Tabulated are calculated mean nearest-neighbour distance and formation energy (rev-vdW-DF2, Quantum ESPRESSO) for 14 crystals that contain tellurium. The mean atomic mass is not a calculated result but follows from the formula.

```
crystal,structure,mean atomic mass (u),mean nearest-neighbour distance (Å),formation energy (eV/atom)
Re2W2Te7Se,Pm,142.7,2.6830,-0.03
Pb4TeSeS2,Pm,137.4,2.9424,-0.54
SnSb2Te4,R-3m,124.7,3.0856,-0.18
PdTe2,CdI2 type,120.5,2.7389,-0.30
In6Sn3Te11Se,Cm,120.4,2.9549,-0.28
AlCuSb4Te8,C2/m,114.2,2.9059,-0.12
TiMoTe4,P-6m2,109.0,2.7613,-0.40
Mo4Te6SeS,P3m1,105.0,2.6574,-0.34
ScInGe2Te5,P3m1,104.8,2.9126,-0.44
Sc4GeTe7,P-3m1,95.5,2.8873,-1.01
TiTeSe,P-3m1,84.8,2.6435,-0.93
Ga4TeSe3,P-3m1,80.4,2.4929,-0.48
Ge4TeSeS2,Pc,70.2,2.5268,-0.25
Si2Sb2TeS5,P1,58.8,2.3194,-0.42
```

Crystals with a higher mean atomic mass mostly have a larger mean nearest-neighbour distance as well. An exception is Re2W2Te7Se: its mean atomic mass is higher than that of ScInGe2Te5 (142.7 u against 104.8 u), yet its mean nearest-neighbour distance is smaller (2.6830 Å against 2.9126 Å).